# Computed mean nearest-neighbour distance, density and formation energy for crystals that contain aluminium

Below are the mean nearest-neighbour distance, density and formation energy of 10 crystals that contain aluminium. All values come from calculations with PET-MAD-S 1.6+D3(BJ) in UPET.

| crystal | mean nearest-neighbour distance (Å) | density (g/cm³) | formation energy (eV/atom) |
|---|---|---|---|
| LiZrAlPd (F-43m) | 2.728 | 6.148 | -0.6383 |
| Ga3AlN4 (Cm) | 1.917 | 5.497 | -0.9650 |
| Sc3AlInN5 (Cm) | 2.126 | 5.291 | -1.6207 |
| KAl2TlF8 (Cmmm) | 1.967 | 4.729 | -3.4868 |
| Sc3Al4GaN8 (R-3m) | 2.072 | 4.690 | -1.6329 |
| Al5GaSb6 (Pm) | 2.658 | 4.465 | -0.2209 |
| AlGaIn2P4 (Pmm2) | 2.412 | 4.137 | -0.4679 |
| Al2GaAs2P (Cm) | 2.391 | 3.879 | -0.5774 |
| Al4SbP3 (P-43m) | 2.418 | 3.009 | -0.5226 |
| Al4SbP3 (Amm2) | 2.402 | 3.006 | -0.5182 |

Crystals with a higher formation energy mostly have a larger mean nearest-neighbour distance as well. The tendency does not hold for AlGaIn2P4 and LiZrAlPd. Of the two, AlGaIn2P4 has the higher formation energy (-0.4679 eV/atom against -0.6383 eV/atom), while its mean nearest-neighbour distance is smaller: 2.412 Å against 2.728 Å.